Here we collect the band gap, formation energy and volume per atom of 6 crystals of space group P3m1. Every value was calculated with r2SCAN, using the unnamed plane-wave code.

| crystal | band gap (eV) | formation energy (eV/atom) | volume per atom (Å³) |
|---|---|---|---|
| Al4GaB7N12 | 3.4 | −0.996 | 7.829 |
| Pb3Te2Se | 0.9 | −0.377 | 43.133 |
| Si2Ge3C | 0.0 | 0.400 | 18.071 |
| NbAlMo | 0.0 | −0.210 | 16.379 |
| Cd2PbSe3 | 1.3 | −0.636 | 32.057 |
| Nb3VC2 | 0.0 | −0.568 | 13.337 |

As a rule of thumb, the band gap tends to be smaller where the formation energy is higher. There are exceptions. Not every crystal fits, though. Pb3Te2Se has a higher formation energy than Nb3VC2 (−0.377 eV/atom against −0.568 eV/atom), yet a larger band gap (0.9 eV against 0.0 eV).